This table covers 10 crystals that contain nitrogen. Its columns hold the Young's modulus, mean nearest-neighbour distance and elastic constant C12, which we obtain from r2SCAN calculations in the unnamed code.

| crystal | Young's modulus (GPa) | mean nearest-neighbour distance (Å) | C12 (GPa) |
|---|---|---|---|
| WN2 (P-6m2) | 596.9 | 1.6401 | 196 |
| TiNbN2 (P-3m1) | 423.8 | 2.1538 | 192 |
| ZrHf3N4 (P-6m2) | 422.3 | 2.2677 | 151 |
| InAlN2 (R-3m) | 348.1 | 2.1403 | 142 |
| Y2Sc5InN8 (P4/mmm) | 335.9 | 2.2871 | 104 |
| Y2InN3 (P-3m1) | 246.9 | 2.3978 | 106 |
| Y3AlN4 (R-3m) | 241.4 | 2.3342 | 138 |
| SnN3 (R-3m) | 142.4 | 1.6766 | 106 |
| La3ScN (Pm-3m) | 79.8 | 2.8054 | 39 |
| AlIn3Sb3N (P3m1) | 39.8 | 2.5357 | 51 |

Where the mean nearest-neighbour distance is larger, the elastic constant C12 tends to be lower. The tendency fails for ZrHf3N4 against SnN3: the mean nearest-neighbour distance of ZrHf3N4 is larger (2.2677 Å versus 1.6766 Å), and still its elastic constant C12 is higher (151 GPa versus 106 GPa). The mean nearest-neighbour distance is largest for La3ScN and smallest for WN2: 2.8054 Å against 1.6401 Å.